The net spin moments per atom below are computed values. We got them with BLYP in VASP, for 10 crystals of three elements. Structures first, then these numbers. The structures were relaxed with PBEsol. Don't count the mean atomic mass as a result. It comes from the formula alone.

```
crystal   structure  net moment per atom (μB)  mean atomic mass (u)
Co2CuPt          Cm                     0.879                    94
CuSeO4         Cmcm                     0.168                    34
Nb3CrS6      P6_322                     0.301                    52
InCo2Cu          Cm                     0.611                    74
LaMn2Si2     I4/mmm                     0.657                    61
Fe4CoPt5     P4/mmm                     1.486                   126
VPbO2          R-3m                     0.447                    73
FeRhGe        P-62m                     0.923                    77
LaMnSi2        Cmcm                     0.448                    63
NbZn2Fe      P4/mmm                     0.593                    70
```

Which crystal has the largest net spin moment per atom? That's Fe4CoPt5, at 1.486 μB. The smallest belongs to CuSeO4, at 0.168 μB. Now compare the mean atomic mass with the net spin moment per atom. A higher mean atomic mass mostly comes with a larger net spin moment per atom.

But look at VPbO2 and LaMn2Si2. VPbO2 has the higher mean atomic mass, 73 u against 61 u. Yet its net spin moment per atom is smaller: 0.447 μB against 0.657 μB. There are 3 crystals here that contain iron. On average their net spin moment per atom is 1.001 μB, against 0.502 μB for the remaining ones.